This exercise uses 10 films with (001) faces. Their work function and mean nearest-neighbour distance come from calculations with rev-vdW-DF2 in CP2K 2026.2.

```
crystal       crystal structure                     film  work function (eV)  mean nearest-neighbour distance (Å)
HgPbS2(001)                   –  12 Å, Hg at the surface               5.650                                2.824
IrGe(001)                  Pnma                    6.3 Å               4.959                                2.492
WMo2(001)                  Fmmm                   13.4 Å               4.720                                2.686
Cu4PbSb(001)                  –  12 Å, Pb at the surface               4.015                                2.629
Sn2TeSe(001)                  –  12 Å, Te at the surface               3.942                                2.937
HfTa2C3(001)             I4/mmm                   13.5 Å               3.928                                2.188
AlMoSi(001)                   –   8 Å, Al at the surface               3.592                                2.601
Hf2TaC3(001)               Immm                   14.5 Å               3.571                                2.221
Zr2N(001)                rutile                    6.6 Å               3.263                                2.152
ZrN(001)              rock salt                    4.6 Å               2.854                                2.232
```

HgPbS2(001) has the largest work function in the table, 5.650 eV. The smallest work function belongs to ZrN(001), with 2.854 eV. Crystals with a larger mean nearest-neighbour distance mostly have a larger work function as well. Not every pair follows the trend. Take Sn2TeSe(001) and IrGe(001), with a mean nearest-neighbour distance of 2.937 Å and 2.492 Å. The work function values are 3.942 eV and 4.959 eV. So the work function of Sn2TeSe(001) is smaller, against the trend.